The table that follows reports the lattice parameter a, density, minimum optical phonon frequency and maximum zone-centre phonon frequency without LO shift of 6 crystals of space group Immm that contain boron, each calculated with PET-OMat-S in UPET 0.3.1.

```json
[
  {"crystal": "CrB4", "a (Å)": 2.8552, "density (g/cm³)": 4.262, "min. optical phonon at Γ (cm⁻¹)": 426, "max. phonon at Γ, no LO shift (cm⁻¹)": 910.1},
  {"crystal": "MoB4", "a (Å)": 2.9692, "density (g/cm³)": 5.401, "min. optical phonon at Γ (cm⁻¹)": 392, "max. phonon at Γ, no LO shift (cm⁻¹)": 824.0},
  {"crystal": "WB4", "a (Å)": 2.9680, "density (g/cm³)": 8.780, "min. optical phonon at Γ (cm⁻¹)": 360, "max. phonon at Γ, no LO shift (cm⁻¹)": 812.2},
  {"crystal": "Fe2WB4", "a (Å)": 2.9869, "density (g/cm³)": 9.664, "min. optical phonon at Γ (cm⁻¹)": 147, "max. phonon at Γ, no LO shift (cm⁻¹)": 811.8},
  {"crystal": "PdW2B2", "a (Å)": 3.2628, "density (g/cm³)": 14.309, "min. optical phonon at Γ (cm⁻¹)": 133, "max. phonon at Γ, no LO shift (cm⁻¹)": 797.1},
  {"crystal": "Sc2BN3", "a (Å)": 2.8925, "density (g/cm³)": 4.014, "min. optical phonon at Γ (cm⁻¹)": -577, "max. phonon at Γ, no LO shift (cm⁻¹)": 704.8}
]
```

There is a broad tendency for the density to be higher in crystals whose lattice parameter a is larger. An exception is MoB4: its lattice parameter a is larger than that of WB4 (2.9692 Å against 2.9680 Å), yet its density is lower (5.401 g/cm³ against 8.780 g/cm³). A negative entry among the phonon frequencies listed here denotes an imaginary frequency, and its presence shows that the crystal is not stable in the given structure.